Crystals of space group P6_3/mmc that contain molybdenum, elastic constant C33, elastic constant C44, Poisson's ratio and Young's modulus

For each of 9 crystals of space group P6_3/mmc that contain molybdenum, the table gives elastic constant C33, elastic constant C44, Poisson's ratio and Young's modulus. These are SevenNet-0 results obtained with SevenNet.

```
crystal     C33 (GPa)  C44 (GPa)  Poisson's ratio  Young's modulus (GPa)
Ti2Mo2SiC3     325.19      81.08           0.3871                    150
V2Mo           258.66      35.34           0.4431                     75
TiMo2N         332.26      27.72           0.4192                    116
CrMo2N         501.50       4.66           0.4512                     79
Ni2Mo          366.76      49.41           0.3699                    188
WMo2N          331.01      46.15           0.4135                    140
Mn2Mo          291.40      38.57           0.4093                    124
MoB2           553.63      96.51           0.3299                    316
VMo2N          459.48      14.17           0.4435                    108
```

As a tendency, Poisson's ratio is lower in crystals whose elastic constant C44 is higher. One exception: Ti2Mo2SiC3, with elastic constant C44 81.08 GPa, has a Poisson's ratio of 0.3871, while Ni2Mo, with elastic constant C44 49.41 GPa, has 0.3699. So Ti2Mo2SiC3 has the higher elastic constant C44 but its Poisson's ratio is higher. Of the crystals listed, CrMo2N has the highest Poisson's ratio and MoB2 the lowest.